**Table of ionisation energy and band gap for films that contain nitrogen**

Using VASP, the ionisation energy and band gap of the 17 films that contain nitrogen collected in this table were computed with PW91. The geometries used here come from an earlier relaxation with PBEsol.

```
crystal	crystal structure	film	ionisation energy (eV)	band gap (eV)
Al5Ga2N7(110)	–	11 Å, Ga at the surface	6.0	2.45
ScInN2(11-20)	P3m1	3.5 Å	4.5	1.53
AlNO4(001)	P2_1	7.9 Å	8.3	1.76
ScAlN2(010)	C2/m	4.5 Å	3.8	0.38
AlB2N3(100)	I-4m2	5.4 Å	5.6	2.00
Sc2AlN3(100)	Cmc2_1	10.6 Å	2.8	0.88
Si3N4(0001)	P6_3/m	5.8 Å	6.2	2.32
Ba9Al2GaN9(0001)	–	8 Å, Al at the surface	2.9	0.67
YScN2(010)	C2/m	8.3 Å	2.9	0.28
Ba9GaIn2N9(0001)	–	8 Å, In at the surface	3.1	0.66
Sc2Al5N7(110)	–	11 Å, Sc at the surface	3.5	1.56
SiGeN2O(001)	P2_1	9.6 Å	6.5	2.67
AlN(110)	–	11 Å, Al at the surface	5.6	2.60
Al5B2N7(110)	–	11 Å, B at the surface	6.5	1.30
InAlN2(110)	I-42d	8.3 Å	5.3	0.95
Ge2SiN4(010)	P2_1/m	7.6 Å	6.0	0.97
Ba3GaN3(0001)	–	8 Å, Ga at the surface	2.9	0.63
```

Across the table, the ionisation energy ranges from 2.8 eV for Sc2AlN3(100) to 8.3 eV for AlNO4(001). In most cases, a higher ionisation energy goes together with a larger band gap. One deviation concerns Al5B2N7(110) and AlN(110), where the ionisation energy is higher for Al5B2N7(110) (6.5 eV, compared with 5.6 eV for AlN(110)) but the band gap of Al5B2N7(110) (1.30 eV) is smaller than that of AlN(110) (2.60 eV). Splitting the table into the 3 crystals that contain barium and the rest gives mean values of ionisation energy of 3.0 eV and 5.2 eV, respectively.